# Table of effective electron mass and effective hole mass for crystals of four elements

In this round I calculated effective electron mass and effective hole mass for 6 crystals of four elements using PySCF 2.15.1 with WC, and I list the values here. Before these calculations, the structures had been relaxed with PBE. The mean atomic mass column is taken from the formulas and not from any of the runs.

```
crystal              electron mass (mₑ)  hole mass (mₑ)  mean atomic mass (u)
Tl2Cd2I3Cl3 (P-4m2)               0.384             0.5                   112
GeSnTeS (Cm)                      0.261             0.2                    88
TiSnPb2O6 (Pm)                    0.570             0.6                    68
K2CdSiSe4 (I-4)                   0.268             1.7                    67
ZnAl2P2I2 (P1)                    0.380             0.7                    62
Ba2TiSnO6 (Fm-3m)                 0.452             1.1                    54
```

Broadly, a crystal with a larger effective hole mass has a lower mean atomic mass in these results. I note an exception in Tl2Cd2I3Cl3 compared with GeSnTeS: its effective hole mass is larger (0.5 mₑ versus 0.2 mₑ), while its mean atomic mass is higher (112 u versus 88 u). The effective hole mass ranges from 0.2 mₑ for GeSnTeS to 1.7 mₑ for K2CdSiSe4.